# Calculated formation energy, volume per atom and density of crystals of three elements

This page collects formation energy, volume per atom and density for 9 crystals of three elements. All values come from PBEsol calculations in VASP.

| crystal | formation energy (eV/atom) | volume per atom (Å³) | density (g/cm³) |
|---|---|---|---|
| UOsB4 (Cmmm) | -0.50 | 9.938 | 13.1 |
| FeCo2Ni (Pmm2) | 0.02 | 10.537 | 9.2 |
| YGa7N8 (Cmmm) | -0.37 | 10.078 | 7.1 |
| CaBi2O6 (Pmn2_1) | -1.34 | 14.506 | 7.0 |
| Ga6AsN5 (P31m) | -0.43 | 12.834 | 6.1 |
| Ge5Se4S (Immm) | -0.24 | 21.027 | 5.6 |
| Ga4As3P (Pc) | -0.33 | 21.989 | 5.0 |
| Al2AsN (F-43m) | -0.53 | 16.301 | 3.6 |
| SrCa6Pb (P4/mmm) | -0.16 | 37.204 | 3.0 |

Crystals with a larger volume per atom mostly have a lower density. One departure is seen for FeCo2Ni, whose volume per atom of 10.537 Å³ is larger than the 10.078 Å³ of YGa7N8, while its density of 9.2 g/cm³ is higher than the 7.1 g/cm³ of YGa7N8. Although FeCo2Ni has the larger volume per atom, it has the higher density. Its mean atomic mass of 58.1 u, against 43.1 u for YGa7N8, more than makes up for the extra volume. The table places UOsB4 at one end of the density range, with 13.1 g/cm³, and SrCa6Pb at the other, with 3.0 g/cm³. UOsB4 and YGa7N8 have nearly the same volume per atom (9.938 Å³ and 10.078 Å³), but clearly different densities (13.1 g/cm³ and 7.1 g/cm³).